**Worked example: density of states near the Fermi level and density for crystals that contain iron**

Each row of the table is one of 9 crystals that contain iron. The columns give density of states near the Fermi level and density, calculated with PBE and the program VASP.

```
crystal	structure	DOS within 0.2 eV of the Fermi level (states/eV per atom)	density (g/cm³)
Fe4CoNi4Pt	Pm	0.78	10.0
LaTiFe4Si4	C2/m	0.94	5.9
ScFePd	Imma	0.91	7.1
YHfFe2Co2	Imm2	0.90	9.3
FeSi	P6/mmm	0.71	5.4
Fe3Re	P6_3/mmc	1.03	13.0
LaFe2Ge2	I4/mmm	0.81	7.6
NdFeO3	cubic perovskite	1.70	7.3
MnFe3Co2	P-3m1	0.93	8.2
```

For Fe3Re the density is 13.0 g/cm³, the highest value in the table. For FeSi it is 5.4 g/cm³, the lowest value. Sorting by the density of states near the Fermi level does not put the density in any clear order. The two quantities appear unrelated here.